Computed maximum atomic spin moment and gap between filled and empty levels: oxygen-doped crystals

Using GPAW 26.7.0 with HSE06@PBE, we computed maximum atomic spin moment and gap between filled and empty levels for 9 oxygen-doped crystals. The values follow. Prior to these runs, each structure was relaxed with PBE.

```json
[
  {"crystal": "MgSiN2", "crystal structure": "R3m", "defect": "O-doped, cell of 28 atoms", "max. spin moment of an atom (μB)": 0.2, "gap between filled and empty levels (eV)": 1.05},
  {"crystal": "BaMgCl2F2", "crystal structure": "Cm", "defect": "O-doped, cell of 24 atoms", "max. spin moment of an atom (μB)": 0.4, "gap between filled and empty levels (eV)": 3.57},
  {"crystal": "Ca3PbF8", "crystal structure": "Cmmm", "defect": "O-doped, cell of 24 atoms", "max. spin moment of an atom (μB)": 0.3, "gap between filled and empty levels (eV)": 2.01},
  {"crystal": "KAuF4", "crystal structure": "I4/mcm", "defect": "O-doped, cell of 24 atoms", "max. spin moment of an atom (μB)": 0.5, "gap between filled and empty levels (eV)": 2.89},
  {"crystal": "B4PN3", "crystal structure": "Cm", "defect": "O-doped, cell of 32 atoms", "max. spin moment of an atom (μB)": 0.1, "gap between filled and empty levels (eV)": 1.15},
  {"crystal": "InBF4", "crystal structure": "Pnma", "defect": "O-doped, cell of 24 atoms", "max. spin moment of an atom (μB)": 0.3, "gap between filled and empty levels (eV)": 1.56},
  {"crystal": "Si2GeN4", "crystal structure": "I-42d", "defect": "O-doped, cell of 28 atoms", "max. spin moment of an atom (μB)": 0.2, "gap between filled and empty levels (eV)": 1.08},
  {"crystal": "NaBiF4", "crystal structure": "R-3m", "defect": "O-doped, cell of 24 atoms", "max. spin moment of an atom (μB)": 0.3, "gap between filled and empty levels (eV)": 2.54},
  {"crystal": "Si5GeN8", "crystal structure": "Pm", "defect": "O-doped, cell of 28 atoms", "max. spin moment of an atom (μB)": 0.2, "gap between filled and empty levels (eV)": 1.31}
]
```

Crystals whose maximum atomic spin moment is larger tend to have a larger gap between filled and empty levels as well. This does not hold for O-doped MgSiN2 and O-doped B4PN3. Although O-doped MgSiN2 has the larger maximum atomic spin moment (0.2 μB against 0.1 μB), its gap between filled and empty levels of 1.05 eV is smaller than the 1.15 eV of O-doped B4PN3. The gap between filled and empty levels spans from 1.05 eV for O-doped MgSiN2 to 3.57 eV for O-doped BaMgCl2F2.